Results for crystals with the antifluorite structure: lattice parameter a and minimum direct gap

We calculated lattice parameter a and minimum direct gap for 8 crystals with the antifluorite structure with AM05. VASP was used for all runs. The results are listed below.

| crystal | a (Å) | minimum direct gap (eV) |
|---|---|---|
| Be2C | 4.3150 | 4.1 |
| Li2O | 4.6147 | 5.3 |
| Li2Se | 5.9914 | 3.4 |
| K2O | 6.4038 | 2.4 |
| Rb2O | 6.7748 | 2.2 |
| Na2Se | 6.8174 | 2.1 |
| K2Se | 7.6967 | 2.4 |
| Rb2Se | 8.0495 | 2.2 |

- Rb2Se and Be2C mark the two ends of the lattice parameter a range. The value is 8.0495 Å for Rb2Se and 4.3150 Å for Be2C.
- The lattice parameter a and the minimum direct gap tend to move in opposite directions in this table.
- The tendency does not hold for K2Se and Rb2O. Here K2Se has the larger lattice parameter a, 7.6967 Å against 6.7748 Å, but a larger minimum direct gap, 2.4 eV against 2.2 eV.
- Down the group, with only one element changed, the lattice parameter a rises steadily: Li2Se 5.9914 Å, Na2Se 6.8174 Å, K2Se 7.6967 Å, Rb2Se 8.0495 Å.
- Mean lattice parameter a: 7.1387 Å for the 4 crystals that contain selenium, 5.5271 Å for the rest.